### Results for crystals with the antifluorite structure: density and lattice parameter a

The following table holds calculated values of the density and lattice parameter a for 7 crystals with the antifluorite structure. The calculations were done with LDA in SIESTA 5.4.2.

| crystal | density (g/cm³) | a (Å) |
|---|---|---|
| Mg2Si | 2.0 | 6.2983 |
| Mg2Cu | 3.2 | 6.1359 |
| Ti2Co | 5.7 | 5.6508 |
| In2Sn | 6.6 | 7.0534 |
| Al2Au | 7.8 | 5.9690 |
| Ga2Pd | 8.1 | 5.8577 |
| In2Au | 10.5 | 6.4657 |

The density ranges from 2.0 g/cm³ for Mg2Si to 10.5 g/cm³ for In2Au. When the crystals are compared by lattice parameter a and by density, no clear connection between the two is found.